Calculated change in volume per atom and substitution energy across point defects in crystals that contain aluminium

The table below lists change in volume per atom and substitution energy for 7 point defects in crystals that contain aluminium, all calculated with PBE in GPAW.

```
crystal      crystal structure                                                                defect  change in volume (%)  substitution energy (eV)
ZnAl4Pd                   I222   In-doped, −1.2% biaxial strain in the (100) plane, cell of 24 atoms                 1.640                       1.4
Al2AsP                    P3m1  Te-doped, +1.2% biaxial strain in the (0001) plane, cell of 36 atoms                 0.407                       1.5
AlP                       Imm2   Ge-doped, +0.8% biaxial strain in the (110) plane, cell of 32 atoms                 0.531                       2.5
AlInAs2                  P-4m2     Ge-doped, +3% biaxial strain in the (001) plane, cell of 32 atoms                 0.655                       1.5
Al2In3As3P2                R3m                                            Pb-doped, cell of 30 atoms                 1.756                       1.3
Al2InAs3                  P3m1    Sn-doped, −1% biaxial strain in the (0001) plane, cell of 24 atoms                 1.718                       1.6
Al2B3P5                    R3m                                            Zn-doped, cell of 30 atoms                -1.188                       0.5
```

In this table, the substitution energy and the change in volume per atom show no clear relation to each other. The highest substitution energy in the table belongs to Ge-doped AlP (2.5 eV), the lowest to Zn-doped Al2B3P5 (0.5 eV). The defect energies assume atoms are exchanged with the pure elements, and the defects carry no charge.